## Results: density and lattice parameter c of crystals of space group P3_121

For 8 crystals of space group P3_121, we calculated the density and lattice parameter c with PBEsol in CP2K 2026.2, and the results are collected below.

| crystal | density (g/cm³) | c (Å) |
|---|---|---|
| Te | 6.4 | 5.992 |
| Se | 5.5 | 5.164 |
| SnO2 | 5.1 | 6.285 |
| HfO2 | 4.8 | 6.708 |
| GeO2 | 4.2 | 5.735 |
| SiO2 | 2.7 | 5.393 |
| S | 2.3 | 4.434 |
| TiO2 | 2.3 | 6.275 |

Replacing one element by the one below it in its group gives the series SiO2 2.7 g/cm³, GeO2 4.2 g/cm³, SnO2 5.1 g/cm³, and the density rises each time. Set against each other, the density and the lattice parameter c of these crystals show no clear connection.